We calculated the maximum atomic spin moments of 7 crystals that contain scandium with r2SCAN. The calculations were run in VASP, and the results are collected in the table below. Before these calculations, the structures had been relaxed with another method, PBE+U. Unlike the other columns, the mean atomic mass was not calculated but simply taken from the formula.

\begin{tabular}{lrrr}
\hline
crystal & structure & max. spin moment of an atom (μB) & mean atomic mass (u) \\
\hline
LiScVO4 & Imma & 0.94 & 23.8 \\
Ca3ScNiO6 & R-3c & 0.97 & 29.1 \\
ScNi2O4 & P-1 & 0.60 & 32.3 \\
CsSc2VF10 & Pmmm & 1.88 & 33.1 \\
ScFeAg2F7 & Imma & 3.73 & 40.9 \\
Sr3ScFeO6 & R-3c & 4.06 & 41.8 \\
Sr5ScMn2O10 & I4/mmm & 3.29 & 41.8 \\
\hline
\end{tabular}

The largest maximum atomic spin moment in the table belongs to Sr3ScFeO6 (4.06 μB). The smallest maximum atomic spin moment belongs to ScNi2O4 (0.60 μB). Broadly, the maximum atomic spin moment follows the mean atomic mass: a higher mean atomic mass mostly goes with a larger maximum atomic spin moment. ScNi2O4 and LiScVO4 show an exception. The mean atomic mass is higher for ScNi2O4 (32.3 u, against 23.8 u for LiScVO4), yet the maximum atomic spin moment of ScNi2O4 is smaller: 0.60 μB against 0.94 μB.